Table of outward shift of the neighbours and maximum shift of a host atom for point defects in crystals that contain germanium

Here are 14 point defects in crystals that contain germanium with their outward shift of the neighbours and maximum shift of a host atom. The values were calculated with PBEsol, using the unnamed plane-wave code.

\begin{tabular}{lrrrr}
\hline
crystal & crystal structure & defect & mean outward shift of neighbours (Å) & max. shift of a host atom (Å) \\
\hline
Si9Ge & Cm & Ge-on-Si antisite (site 2 of 9), cell of 30 atoms & 0.035 & 0.037 \\
IrGeP & Pmn2\_1 & Ge-on-Ir antisite, cell of 24 atoms & 0.084 & 0.198 \\
Si3Ge & P3m1 & Si vacancy (next to 1 Ge and 3 Si), cell of 71 atoms & -0.295 & 0.486 \\
Si2GeSn & P3m1 & Sn-on-Ge antisite, cell of 36 atoms & 0.135 & 0.141 \\
SiGe5N8 & Cc & N vacancy (site 2 of 8), cell of 27 atoms & -0.050 & 0.214 \\
Si2Ge2SnC & P3m1 & Si-on-Ge antisite (3-fold site), −2\% biaxial strain in the (0001) plane, cell of 54 atoms & -0.028 & 0.028 \\
Ge3SnTe2Se2 & P1 & Te vacancy (next to 5 Ge and 1 Sn), cell of 31 atoms & -0.239 & 1.028 \\
Ge & P6\_3/mmc & Ge vacancy, cell of 47 atoms & -0.430 & 0.490 \\
Pt4Si3Ge & Pm & Si-on-Pt antisite (site 4 of 4), cell of 32 atoms & -0.004 & 0.207 \\
Si5GeN8 & Pm & N vacancy (site 5 of 8), cell of 27 atoms & -0.135 & 0.374 \\
Ti5Ge3N & P6\_3/mcm & N vacancy, cell of 35 atoms & 0.093 & 0.094 \\
Si15Ge & Cm & Si vacancy (site 12 of 15), cell of 47 atoms & -0.310 & 0.424 \\
Si2Ge3SnN8 & Pm & N vacancy (site 4 of 8), cell of 27 atoms & -0.092 & 0.380 \\
Si4Ge3C & P-42m & Ge-on-Si antisite, −3\% biaxial strain in the (001) plane, cell of 32 atoms & 0.057 & 0.069 \\
\hline
\end{tabular}

The outward shift of the neighbours and the maximum shift of a host atom mostly move in opposite directions here, with a larger outward shift of the neighbours usually meaning a smaller maximum shift of a host atom. Compare the Ge-on-Ir antisite in IrGeP with the Si-on-Ge antisite in Si2Ge2SnC: the outward shift of the neighbours is 0.084 Å for the Ge-on-Ir antisite in IrGeP and -0.028 Å for the Si-on-Ge antisite in Si2Ge2SnC, so the Ge-on-Ir antisite in IrGeP has the larger outward shift of the neighbours. Even so, its maximum shift of a host atom of 0.198 Å is larger than the 0.028 Å of the Si-on-Ge antisite in Si2Ge2SnC. The maximum shift of a host atom ranges from 0.028 Å for the Si-on-Ge antisite in Si2Ge2SnC up to 1.028 Å for the Te vacancy in Ge3SnTe2Se2.